### Density of states near the Fermi level and mean nearest-neighbour distance, crystals that contain scandium

This table gives 6 crystals that contain scandium with their density of states near the Fermi level and mean nearest-neighbour distance, calculated in VASP with PBEsol+U.

| crystal | structure | DOS within 0.2 eV of the Fermi level (states/eV per atom) | mean nearest-neighbour distance (Å) |
|---|---|---|---|
| ScAl | CsCl type | 0.41 | 2.8976 |
| CuScO2 | P4/mmm | 0.27 | 2.0132 |
| ScAg | CsCl type | 0.84 | 2.9312 |
| MgSc | CsCl type | 1.24 | 3.0863 |
| ScWO4 | Cmmm | 0.35 | 1.9733 |
| Sr2ScVO6 | P4/mmm | 0.11 | 2.0782 |

Of all entries, MgSc has the highest density of states near the Fermi level, 1.24 states/eV per atom, and Sr2ScVO6 the lowest density of states near the Fermi level, 0.11 states/eV per atom. On the whole, mean nearest-neighbour distance follows density of states near the Fermi level: the higher the density of states near the Fermi level, the larger the mean nearest-neighbour distance, with exceptions. ScWO4 and Sr2ScVO6 go against this: ScWO4 has the higher density of states near the Fermi level (0.35 states/eV per atom against 0.11 states/eV per atom) but the smaller mean nearest-neighbour distance (1.9733 Å against 2.0782 Å). The 3 crystals that contain oxygen have a mean density of states near the Fermi level of 0.24 states/eV per atom, the rest 0.83 states/eV per atom.